Crystals that contain oxygen: density of states near the Fermi level and maximum atomic spin moment

The table lists the density of states near the Fermi level and maximum atomic spin moment of 11 crystals that contain oxygen, calculated with PBE in FLEUR. Unlike the other columns, the mean atomic mass follows directly from the formula.

| crystal | structure | DOS within 0.2 eV of the Fermi level (states/eV per atom) | max. spin moment of an atom (μB) | mean atomic mass (u) |
|---|---|---|---|---|
| LaCoPO | P4/nmm | 0.307 | 0.53 | 61 |
| Sr2RuPbO6 | I4/m | 0.182 | 1.57 | 58 |
| Sr2RuSnO6 | I4/m | 0.411 | 1.25 | 49 |
| HfVO4 | Cmmm | 0.484 | 0.92 | 49 |
| Sr2MgReO6 | Fm-3m | 0.377 | 0.53 | 48 |
| Sr2CrO4 | I4/mmm | 0.395 | 1.71 | 42 |
| Sr2Co2O5 | P4/mmm | 0.641 | 2.23 | 41 |
| CoNiO2 | R-3m | 0.668 | 2.40 | 37 |
| NiO | rock salt | 0.523 | 1.48 | 37 |
| Mn2Ni3O5 | R-3m | 0.586 | 4.12 | 37 |
| FeNiO3 | R32 | 0.657 | 2.05 | 33 |

Averaged over the 4 crystals that contain nickel, the maximum atomic spin moment is 2.51 μB. Averaged over the others, it is 1.25 μB. A larger maximum atomic spin moment mostly goes with a higher density of states near the Fermi level in this table. Sr2RuPbO6 runs against this: its maximum atomic spin moment is larger than that of HfVO4 (1.57 μB against 0.92 μB), yet its density of states near the Fermi level is lower (0.182 states/eV per atom against 0.484 states/eV per atom).